## The mean nearest-neighbour distance, formation energy and density of crystals that contain rhodium

For 7 crystals that contain rhodium, the mean nearest-neighbour distance, formation energy and density were calculated with MACE-MPA-0 using MACE 0.3.16, and the results are collected in the following table. The mean atomic mass in the table is not a result of the calculations but follows from the formula.

```json
[
  {"crystal": "CuAgRhRu", "structure": "F-43m", "mean nearest-neighbour distance (Å)": 2.6742, "formation energy (eV/atom)": 0.56, "density (g/cm³)": 10.6, "mean atomic mass (u)": 94},
  {"crystal": "Rh3Mo2", "structure": "P-3m1", "mean nearest-neighbour distance (Å)": 2.6842, "formation energy (eV/atom)": 0.09, "density (g/cm³)": 11.3, "mean atomic mass (u)": 100},
  {"crystal": "Mn2Rh2Bi3Sb", "structure": "Pm", "mean nearest-neighbour distance (Å)": 2.7366, "formation energy (eV/atom)": -0.13, "density (g/cm³)": 10.1, "mean atomic mass (u)": 133},
  {"crystal": "CuRh2S4", "structure": "spinel", "mean nearest-neighbour distance (Å)": 2.3273, "formation energy (eV/atom)": -0.45, "density (g/cm³)": 5.5, "mean atomic mass (u)": 57},
  {"crystal": "MgRh", "structure": "CsCl type", "mean nearest-neighbour distance (Å)": 2.7144, "formation energy (eV/atom)": -0.47, "density (g/cm³)": 6.9, "mean atomic mass (u)": 64},
  {"crystal": "Al4Rh3", "structure": "Cm", "mean nearest-neighbour distance (Å)": 2.4950, "formation energy (eV/atom)": -0.77, "density (g/cm³)": 6.6, "mean atomic mass (u)": 60},
  {"crystal": "EuRh2SiAs", "structure": "Cmcm", "mean nearest-neighbour distance (Å)": 2.5567, "formation energy (eV/atom)": -0.95, "density (g/cm³)": 8.5, "mean atomic mass (u)": 92}
]
```

At one end of the range lies Mn2Rh2Bi3Sb, with a mean nearest-neighbour distance of 2.7366 Å. At the other lies CuRh2S4, with 2.3273 Å. In most cases, a crystal with a larger mean nearest-neighbour distance also has a higher mean atomic mass. MgRh and CuAgRhRu run against this tendency: the mean nearest-neighbour distance of MgRh is larger (2.7144 Å against 2.6742 Å), yet its mean atomic mass is lower (64 u against 94 u).

Whether all of these crystals can actually be made is not shown by calculations of this kind, and some of them exist only on paper.